Table of Young's modulus, static permittivity and Debye temperature for crystals that contain oxygen

The table holds 11 crystals that contain oxygen with their Young's modulus, static permittivity and Debye temperature, all calculated with PBE using VASP.

<table>
<tr><th>crystal</th><th>structure</th><th>Young's modulus (GPa)</th><th>static relative permittivity</th><th>elastic Debye temperature (K)</th></tr>
<tr><td>Cs2SnH6O6</td><td>R-3</td><td>13.19</td><td>7</td><td>154</td></tr>
<tr><td>TaAlO4</td><td>Cmmm</td><td>302.76</td><td>51</td><td>620</td></tr>
<tr><td>Hf2SiSnO8</td><td>P2</td><td>222.28</td><td>21</td><td>490</td></tr>
<tr><td>ZrHf3O8</td><td>C222</td><td>129.72</td><td>14</td><td>351</td></tr>
<tr><td>YNbSi2O8</td><td>I-4m2</td><td>232.98</td><td>15</td><td>663</td></tr>
<tr><td>ZrGeO4</td><td>P2_1</td><td>153.26</td><td>22</td><td>473</td></tr>
<tr><td>Y2TaNbO8</td><td>C2</td><td>165.40</td><td>21</td><td>451</td></tr>
<tr><td>Mg4ZrSiO8</td><td>C2/m</td><td>190.15</td><td>16</td><td>667</td></tr>
<tr><td>SnSiO4</td><td>Pnc2</td><td>110.98</td><td>15</td><td>417</td></tr>
<tr><td>HfO2</td><td>Pca2_1</td><td>278.67</td><td>23</td><td>481</td></tr>
<tr><td>HfGeO4</td><td>Cmmm</td><td>280.99</td><td>22</td><td>558</td></tr>
</table>

Of all rows, TaAlO4 shows the highest static permittivity, at 51. The lowest static permittivity belongs to Cs2SnH6O6, at 7. As a rough rule, a higher static permittivity comes with a higher Young's modulus in these crystals. One exception is ZrGeO4: its static permittivity is higher than that of YNbSi2O8 (22 against 15), yet its Young's modulus is lower (153.26 GPa against 232.98 GPa).